# Calculated mean nearest-neighbour distance, maximum zone-centre phonon frequency without LO shift and formation energy of crystals of space group P4mm

The table lists the mean nearest-neighbour distance, maximum zone-centre phonon frequency without LO shift and formation energy of 12 crystals of space group P4mm, all calculated with MACE-MPA-0+D3(BJ) in MACE 0.3.16.

```
crystal     mean nearest-neighbour distance (Å)  max. phonon at Γ, no LO shift (cm⁻¹)  formation energy (eV/atom)
Au2ICl                                    2.836                                   165                       -0.08
Cu2ICl                                    2.461                                   192                       -0.36
Ag2ICl                                    2.714                                   163                       -0.46
ScAl2InN4                                 2.000                                   748                       -1.07
CdSn3O4                                   2.226                                   483                       -1.32
MgSn5O6                                   2.175                                   621                       -1.64
Li2ICl                                    2.501                                   368                       -1.70
CaSn3Pb2O9                                2.137                                   721                       -1.88
KYTaInO6                                  2.139                                   781                       -2.70
BaTiO3                                    2.097                                   521                       -3.32
SrTiO3                                    2.083                                   540                       -3.39
SrCaZr2O6                                 2.136                                   781                       -3.39
```

- The formation energy and the mean nearest-neighbour distance tend to rise together: crystals with a higher formation energy mostly show a larger mean nearest-neighbour distance.
- An exception is ScAl2InN4 against KYTaInO6: ScAl2InN4 has the higher formation energy of the two (-1.07 eV/atom against -2.70 eV/atom), yet its mean nearest-neighbour distance of 2.000 Å is smaller than that of KYTaInO6 (2.139 Å).
- The 7 crystals that contain oxygen have a mean formation energy of -2.52 eV/atom, the others one of -0.73 eV/atom.
- Down one group of the periodic table, the series Cu2ICl -0.36 eV/atom, Ag2ICl -0.46 eV/atom, Au2ICl -0.08 eV/atom shows a formation energy that goes up at some steps and down at others.